## Computed effective electron mass and minimum direct gap for a set of crystals of space group Amm2

SIESTA calculations at the PBE level supplied the effective electron mass and minimum direct gap of the 10 crystals of space group Amm2 collected here. The atomic positions and cell shapes were taken from PBEsol relaxations done beforehand. No calculation is behind the mean atomic mass. The formula of each crystal determines it.

```
crystal,mean atomic mass (u),electron mass (mₑ),minimum direct gap (eV)
NaLiB2H8,4.97,0.931,6.7
Ga3AlN4,36.52,0.206,2.4
ZrGe2SnO6,45.12,0.435,1.6
ZrHfGe2O8,45.25,0.257,1.0
BaCaZr2O6,45.59,0.774,3.7
MgZn2CdS4,49.46,0.206,2.2
BaZr2PbO6,62.30,0.616,3.8
Ba2TiPbO6,62.57,0.569,1.1
ZrHf3O8,62.89,0.890,4.5
TaPb2BiO6,90.03,0.522,1.9
```

A larger minimum direct gap generally goes with a larger effective electron mass here, although individual crystals may not follow it. Ga3AlN4 and Ba2TiPbO6 do not fit the pattern. The minimum direct gap of Ga3AlN4, 2.4 eV, is larger than that of Ba2TiPbO6, 1.1 eV, but its effective electron mass is smaller: 0.206 mₑ versus 0.569 mₑ. At the top stands NaLiB2H8, whose minimum direct gap of 6.7 eV is the largest in the table. At the other end lies ZrHfGe2O8, at 1.0 eV. Some of the crystals in this list exist only on paper, and calculations of this kind do not reveal which of them can be made.